Films with (11-20) faces: mean nearest-neighbour distance, band gap and density of states near the Fermi level

For each of 8 films with (11-20) faces, the table gives mean nearest-neighbour distance, band gap and density of states near the Fermi level. The values come from calculations with PBE, carried out in VASP.

| crystal | crystal structure | film | mean nearest-neighbour distance (Å) | band gap (eV) | DOS within 0.2 eV of the Fermi level (states/eV per atom) |
|---|---|---|---|---|---|
| Lu(11-20) | hcp | 5.3 Å | 3.2880 | 0.00 | 1.91 |
| ZrHfN2(11-20) | P-6m2 | 4.8 Å | 2.1138 | 0.00 | 0.66 |
| MoSiC2(11-20) | R3m | 4.7 Å | 1.8811 | 0.00 | 0.39 |
| InPb(11-20) | R-3m | 3.5 Å | 3.2372 | 0.00 | 0.68 |
| CoPdO2(11-20) | R-3m | 7.2 Å | 1.9015 | 0.00 | 0.57 |
| MgAl(11-20) | – | 9 Å, Mg at the surface | 2.8828 | 0.00 | 0.41 |
| In4CoAu(11-20) | R-3m | 4.5 Å | 2.6568 | 0.00 | 0.71 |
| BaHfO2(11-20) | R3m | 3.7 Å | 2.0981 | 0.00 | 0.67 |

The largest mean nearest-neighbour distance in the table belongs to Lu(11-20) (3.2880 Å), the smallest mean nearest-neighbour distance to MoSiC2(11-20) (1.8811 Å). The table shows a tendency for the density of states near the Fermi level to be higher in crystals whose mean nearest-neighbour distance is larger. Against the trend, MgAl(11-20), although its mean nearest-neighbour distance (2.8828 Å) is larger than that of BaHfO2(11-20) (2.0981 Å), has a density of states near the Fermi level of 0.41 states/eV per atom, which is lower than the 0.67 states/eV per atom of BaHfO2(11-20).